**Table of volume per atom and density for crystals that contain cobalt**

Here are volume per atom and density for 10 crystals that contain cobalt. The calculations used PBEsol and were carried out in GPAW.

| crystal | structure | volume per atom (Å³) | density (g/cm³) |
|---|---|---|---|
| CoNiIrW | Pmmm | 12.5 | 16.422 |
| Ta4Co7Cu | C2/m | 12.4 | 13.401 |
| CoRu | R-3m | 11.9 | 11.177 |
| HfCo3B2 | P6/mmm | 10.0 | 10.440 |
| Nb4Co7Ge6 | Im-3m | 13.2 | 9.049 |
| Zr4Co7Ge6 | Im-3m | 13.9 | 8.528 |
| CaCoNiP2 | I-4m2 | 13.8 | 5.295 |
| YAl8Co4 | I4/mmm | 14.0 | 4.947 |
| TiCoNi2Si8 | Cmmm | 13.8 | 4.491 |
| Al2Co | P4/mmm | 14.7 | 4.265 |

Crystals with a higher density mostly have a smaller volume per atom. CoNiIrW and HfCo3B2 are one exception to this. The density of CoNiIrW is higher (16.422 g/cm³ against 10.440 g/cm³). Its volume per atom is larger (12.5 Å³ against 10.0 Å³).

Of the two, CoNiIrW has the larger volume per atom. It is still the denser crystal. Its atoms are heavier on average, at 123.4 u against 62.8 u for HfCo3B2. Density is mean atomic mass divided by volume per atom, so this explains the difference. The volume per atom ranges from 10.0 Å³ for HfCo3B2 to 14.7 Å³ for Al2Co.